Crystals of space group R-3m: density, formation energy and mean nearest-neighbour distance

Tabulated are calculated density, formation energy and mean nearest-neighbour distance (MACE-MPA-0, MACE 0.3.16) for 9 crystals of space group R-3m.

```
crystal     density (g/cm³)  formation energy (eV/atom)  mean nearest-neighbour distance (Å)
CuRh                 10.365                        0.06                                2.650
TaMoB2               10.624                       -0.47                                2.255
Al6C3N2               2.958                       -0.54                                1.916
Ta5W3C8              14.765                       -0.32                                2.212
CaTi4O8               3.444                       -3.13                                2.037
Al2In2CoAu            7.544                       -0.21                                2.537
KLuTe2                5.576                       -1.38                                3.175
MgO                   3.446                       -2.78                                2.127
GaCuO2                5.976                       -1.47                                1.909
```

The density ranges from 2.958 g/cm³ for Al6C3N2 to 14.765 g/cm³ for Ta5W3C8. Crystals with a higher formation energy mostly have a higher density as well. An exception is CuRh: its formation energy is higher than that of Ta5W3C8 (0.06 eV/atom against -0.32 eV/atom), yet its density is lower (10.365 g/cm³ against 14.765 g/cm³).